## Table of minimum optical phonon frequency, lattice parameter a and maximum zone-centre phonon frequency without LO shift for crystals with the antifluorite structure

I calculated the minimum optical phonon frequency, lattice parameter a and maximum zone-centre phonon frequency without LO shift of 6 crystals with the antifluorite structure with vdW-DF-cx, using SIESTA 5.4.2, and put the results in the table below. The mean atomic mass in the table is taken from the formula and is not a calculation result.

| crystal | min. optical phonon at Γ (cm⁻¹) | mean atomic mass (u) | a (Å) | max. phonon at Γ, no LO shift (cm⁻¹) |
|---|---|---|---|---|
| In2Si | 105.4 | 85.91 | 6.73 | 184.62 |
| K2Se | 119.2 | 52.39 | 7.67 | 122.71 |
| K2Te | 112.6 | 68.60 | 8.16 | 115.32 |
| In2Ge | 93.0 | 100.76 | 6.86 | 104.49 |
| Ga2Pt | 159.8 | 111.51 | 5.98 | 171.24 |
| K2S | 126.7 | 36.75 | 7.40 | 167.83 |

K2Te has the largest lattice parameter a in the table at 8.16 Å, and Ga2Pt has the smallest lattice parameter a at 5.98 Å. In general, the mean atomic mass goes down as the lattice parameter a goes up. Where the lattice parameter a is larger, the mean atomic mass tends to be lower. One case that doesn't fit is K2Te compared with K2S. The lattice parameter a of K2Te is 8.16 Å and that of K2S is 7.40 Å, but the mean atomic mass of K2Te (68.60 u) is higher than the 36.75 u of K2S. If you follow one element down its group, K2S 7.40 Å, K2Se 7.67 Å, K2Te 8.16 Å, the lattice parameter a goes up at each step. I get a mean lattice parameter a of 7.74 Å for the 3 crystals that contain potassium and 6.52 Å for all others.